Calculated volume per atom, effective electron mass and band gap for crystals that contain sulfur

Below are volume per atom, effective electron mass and band gap of 13 crystals that contain sulfur. All values come from r2SCAN calculations run in GPAW.

```json
[
  {"crystal": "SiGeSn2Se4S4 (C2)", "volume per atom (Å³)": 27.9, "electron mass (mₑ)": 0.4, "band gap (eV)": 2.204},
  {"crystal": "Zn2Pb2SeS3 (P3m1)", "volume per atom (Å³)": 26.9, "electron mass (mₑ)": 0.8, "band gap (eV)": 0.889},
  {"crystal": "ZnPbS2 (P-4m2)", "volume per atom (Å³)": 26.3, "electron mass (mₑ)": 0.4, "band gap (eV)": 0.851},
  {"crystal": "LiSbS2 (P3m1)", "volume per atom (Å³)": 25.7, "electron mass (mₑ)": 0.9, "band gap (eV)": 0.746},
  {"crystal": "ZnIn2Se2S2 (Cmm2)", "volume per atom (Å³)": 25.6, "electron mass (mₑ)": 0.2, "band gap (eV)": 1.470},
  {"crystal": "CdS (P6_3mc)", "volume per atom (Å³)": 25.3, "electron mass (mₑ)": 0.2, "band gap (eV)": 1.560},
  {"crystal": "Mg3HgSe2S2 (Cm)", "volume per atom (Å³)": 25.3, "electron mass (mₑ)": 0.2, "band gap (eV)": 1.817},
  {"crystal": "Sc2BeP2S (P-6m2)", "volume per atom (Å³)": 21.3, "electron mass (mₑ)": 0.6, "band gap (eV)": 0.739},
  {"crystal": "Li3SbS3 (R-3)", "volume per atom (Å³)": 21.2, "electron mass (mₑ)": 0.9, "band gap (eV)": 2.335},
  {"crystal": "CaMgS2 (P4/mmm)", "volume per atom (Å³)": 20.6, "electron mass (mₑ)": 0.4, "band gap (eV)": 2.842},
  {"crystal": "CdCS3 (R-3c)", "volume per atom (Å³)": 20.1, "electron mass (mₑ)": 0.5, "band gap (eV)": 0.902},
  {"crystal": "LiAgS (half-Heusler)", "volume per atom (Å³)": 17.9, "electron mass (mₑ)": 0.1, "band gap (eV)": 0.678},
  {"crystal": "Li4SeS3 (P3m1)", "volume per atom (Å³)": 17.3, "electron mass (mₑ)": 0.5, "band gap (eV)": 1.044}
]
```

In this set, the volume per atom does not follow the effective electron mass in any clear way. Crystals that contain zinc, 3 in all, show a mean volume per atom of 26.3 Å³. For the others the mean is 22.3 Å³. The volume per atom spans 17.3 Å³ (Li4SeS3) to 27.9 Å³ (SiGeSn2Se4S4).

These calculations do not show whether all of these crystals can be made, and some exist only on paper.